The table lists 8 crystals of space group R3m that contain selenium with their c-axis lattice thermal conductivity at 300 K, formation energy and mean nearest-neighbour distance. All values were calculated with PET-OMat-S+D3(BJ) in UPET.

```
crystal    c-axis lattice thermal conductivity at 300 K (W/(m K))  formation energy (eV/atom)  mean nearest-neighbour distance (Å)
InSe                                                            1                       -0.49                                2.663
WTeSe                                                           2                       -0.29                                2.605
MoTeSe                                                          4                       -0.46                                2.595
WSe2                                                            2                       -0.55                                2.535
Zn3HgSeS3                                                       4                       -0.64                                2.384
Zn3CdSeS3                                                      11                       -0.76                                2.381
MgZn3SeS3                                                      15                       -0.96                                2.367
Zn3BeSeS3                                                      19                       -0.85                                2.215
```

In most cases, a crystal with a higher c-axis lattice thermal conductivity at 300 K has a smaller mean nearest-neighbour distance. This is a tendency, not a law. Among the departures from this tendency is MoTeSe. Its c-axis lattice thermal conductivity at 300 K of 4 W/(m K) exceeds the 2 W/(m K) of WSe2, whereas its mean nearest-neighbour distance (2.595 Å) is larger than the 2.535 Å found for WSe2. The c-axis lattice thermal conductivity at 300 K ranges from 1 W/(m K) for InSe to 19 W/(m K) for Zn3BeSeS3. The c-axis lattice thermal conductivity at 300 K averages 12 W/(m K) over the 4 crystals that contain sulfur. Over the other crystals it averages 2 W/(m K).